Minimum direct gaps for a set of crystals of three elements

The table lists the minimum direct gaps of 14 crystals of three elements, as calculated with r2SCANh in VASP. The structures used had been relaxed beforehand with PBEsol. The mean atomic mass listed in the table is obtained from the formula alone.

```
crystal   structure  minimum direct gap (eV)  mean atomic mass (u)
Sc3AlN4       P-6m2                    2.832                  27.2
Y3Si6N11       P4bm                    4.303                  29.5
Ge2N2O       Cmc2_1                    4.346                  37.9
LiSb3O8      P2_1/c                    2.591                  41.7
TaVO5        Pmc2_1                    2.887                  44.6
ZrTeO4         Cmmm                    2.608                  47.1
LiAlSe2         R3m                    1.934                  48.0
BaMg2P2       P-3m1                    2.639                  49.6
Cs2TiCl6      Fm-3m                    3.435                  58.5
ZnGeAs2       I-42d                    1.079                  72.0
AlIn4As5         Cm                    1.008                  86.1
MgZnTe2        P3m1                    2.419                  86.2
HgCdSe2          Cm                    0.578                 117.7
SrAuAs     P6_3/mmc                    0.213                 119.8
```

A larger minimum direct gap is in general accompanied by a lower mean atomic mass. An exception is formed by Cs2TiCl6 and LiSb3O8: Cs2TiCl6 has the larger minimum direct gap (3.435 eV against 2.591 eV), yet its mean atomic mass is higher (58.5 u against 41.7 u).